# Table of minimum direct gap and effective hole mass, crystals of space group P4/mmm

Below are 7 crystals of space group P4/mmm with their minimum direct gap and effective hole mass. Each value was computed in VASP 6.6.1 at the TPSS level. Structures come from an earlier relaxation with r2SCAN.

\begin{tabular}{lrr}
\hline
crystal & minimum direct gap (eV) & hole mass (mₑ) \\
\hline
TiAl2PbO6 & 1.02 & 0.384 \\
Ti2SnPbO6 & 1.27 & 0.392 \\
Ba2HfTiO6 & 2.06 & 1.215 \\
KYTi2O6 & 2.18 & 1.381 \\
KYSn2O6 & 2.58 & 1.611 \\
KYZr2O6 & 3.17 & 1.593 \\
KYHf2O6 & 3.56 & 1.554 \\
\hline
\end{tabular}

Of all entries, KYSn2O6 shows the largest effective hole mass, 1.611 mₑ. At the other end is TiAl2PbO6, with 0.384 mₑ. In most cases, where the minimum direct gap is larger, the effective hole mass is larger. The trend fails for KYHf2O6 against KYSn2O6. Minimum direct gap: 3.56 eV and 2.58 eV. Effective hole mass: 1.554 mₑ and 1.611 mₑ. The effective hole mass of KYHf2O6 is smaller despite the larger minimum direct gap. Split the table by whether the crystals contain potassium. The 4 that do have a mean effective hole mass of 1.535 mₑ. The others have 0.664 mₑ.